The table holds calculated band gap and formation energy for 9 crystals of space group Pmm2 that contain oxygen. The method was PBE, and the program was Quantum ESPRESSO 7.5. The mean atomic mass does not come from the calculations. It is found from the formula alone.

```
crystal	band gap (eV)	mean atomic mass (u)	formation energy (eV/atom)
BaZr2PbO6	3.4	62.30	-2.88
LiTi2AlO6	3.0	22.57	-2.71
Ca2ScTaO6	3.0	40.21	-3.08
LiZr2AlO6	2.3	31.24	-2.79
LiHf2AlO6	2.3	48.69	-2.84
HfNb3O8	0.0	48.77	-2.58
HfNbPb2O6	0.0	78.18	-2.21
LiAlSn2O6	0.0	36.73	-1.68
CuAgGeO3	0.0	48.67	-0.79
```

The formation energy and the band gap mostly move in opposite ways. A crystal with a higher formation energy usually has a smaller band gap. The trend has exceptions. One is LiTi2AlO6. Its formation energy is -2.71 eV/atom, above the -2.84 eV/atom of LiHf2AlO6. But its band gap, 3.0 eV, is larger than the 2.3 eV of LiHf2AlO6. CuAgGeO3 has the highest formation energy in the table, -0.79 eV/atom. The lowest formation energy belongs to Ca2ScTaO6, with -3.08 eV/atom.